Using the unnamed code with PBEsol, we computed the effective electron mass and birefringence of 10 crystals of space group R-3m. The table gives the values.

```
crystal     electron mass (mₑ)  birefringence, extraordinary less ordinary index
AlCuO2                     0.7                                            -0.361
GaCuO2                     0.5                                            -0.305
CuScO2                     0.6                                            -0.166
LaCuO2                     0.7                                            -0.115
Mg3ZnGe2O8                 0.3                                            -0.042
MgZnO2                     0.3                                            -0.038
CaPbCl4                    0.7                                             0.003
Sr3V2O8                    2.0                                             0.013
Sr3Ta2O8                   0.4                                             0.038
MgCN2                      0.9                                             0.553
```

Of the crystals in the table, MgCN2 had the highest birefringence (0.553) and AlCuO2 the lowest birefringence (-0.361). No clear trend linked the effective electron mass to the birefringence in this set of crystals.